Table of distance to the site's neighbours and density of states near the Fermi level for point defects in crystals that contain hafnium

The following table holds calculated values. It gives the distance to the site's neighbours and density of states near the Fermi level for 15 point defects in crystals that contain hafnium. The calculations used PBE in GPAW.

```
crystal   crystal structure                                            defect  mean distance to neighbours (Å)  DOS within 0.4 eV of the Fermi level (states/eV per atom)
Hf5Ga3             P6_3/mcm                                            10% Nb                             3.23                                                       0.68
Hf2InC             P6_3/mmc  25% Sn, +1.5% biaxial strain in the (0001) plane                             3.23                                                       0.28
Hf5Al2C3               R-3m                        Cd-doped, cell of 30 atoms                             3.19                                                       0.34
HfW2            cubic Laves                        Mo-doped, cell of 24 atoms                             3.17                                                       0.48
HfTaSe4                   –                                   12.5% Cl, sheet                             2.69                                                       0.39
HfTiW4                F-43m                                          6.25% Nb                             2.69                                                       0.52
HfTi3Si4                 Pm                                          6.25% Ge                             2.65                                                       0.40
HfGe                  P-3m1                                          5.56% As                             2.52                                                       0.66
ZrHfC2                 R-3m                                           12.5% F                             2.44                                                       0.25
HfTiN2                 Cmmm                        Pb-doped, cell of 24 atoms                             2.43                                                       0.39
HfTi3N4                Pmmm                                             25% P                             2.41                                                       0.49
HfWN2                 P-6m2                                            25% Zr                             2.36                                                       0.18
Hf3Nb3C5                 Cm                                           6.67% B                             2.30                                                       0.31
Hf3TiN4                Cmmm                                           16.7% W                             2.24                                                       0.35
Hf2Ti2CN                 Pm                                             25% V                             2.10                                                       0.54
```

No clear link between the density of states near the Fermi level and the distance to the site's neighbours appears in this table. No crystal in the table has a density of states near the Fermi level above that of Hf5Ga3 with 10% Nb, which is 0.68 states/eV per atom. None has a density of states near the Fermi level below that of HfWN2 with 25% Zr, which is 0.18 states/eV per atom.